The following table gives calculated values for 8 point defects in crystals that contain indium: the maximum gap near the Fermi level and outward shift of the neighbours, obtained with PBEsol in the unnamed code.

| crystal | crystal structure | defect | max. gap near the Fermi level (eV) | mean outward shift of neighbours (Å) |
|---|---|---|---|---|
| GaInS2 | – | In vacancy, sheet, cell of 35 atoms | 1.482 | −0.46 |
| InS | – | S vacancy, sheet, cell of 35 atoms | 1.071 | −0.25 |
| InCuSiSe4 | I-4 | Cu-on-In antisite, cell of 35 atoms | 1.003 | −0.23 |
| Al2GaIn3N6 | Cm | Al-on-In antisite (site 1 of 2), cell of 36 atoms | 0.812 | −0.20 |
| AlIn3P4 | P-43m | Al-on-In antisite, cell of 32 atoms | 1.219 | −0.14 |
| GaInCu2O4 | Pmma | Cu vacancy (site 2 of 2), cell of 31 atoms | 0.726 | 0.07 |
| In5AgSe4S4 | P-42m | In vacancy (next to 4 S), cell of 27 atoms | 0.692 | 0.07 |
| GaIn2P3 | P3m1 | In-on-Ga antisite (site 2 of 2), cell of 36 atoms | 0.621 | 0.13 |

Of the crystals in the table, the In vacancy in GaInS2 has the largest maximum gap near the Fermi level (1.482 eV) and the In-on-Ga antisite in GaIn2P3 has the smallest maximum gap near the Fermi level (0.621 eV). Crystals with a larger maximum gap near the Fermi level tend to have a smaller outward shift of the neighbours, though not without exception. The trend does not hold for the Al-on-In antisite in AlIn3P4 and the Cu-on-In antisite in InCuSiSe4. Although the Al-on-In antisite in AlIn3P4 has the larger maximum gap near the Fermi level, 1.219 eV compared with 1.003 eV, its outward shift of the neighbours of −0.14 Å is larger than that of the Cu-on-In antisite in InCuSiSe4, −0.23 Å.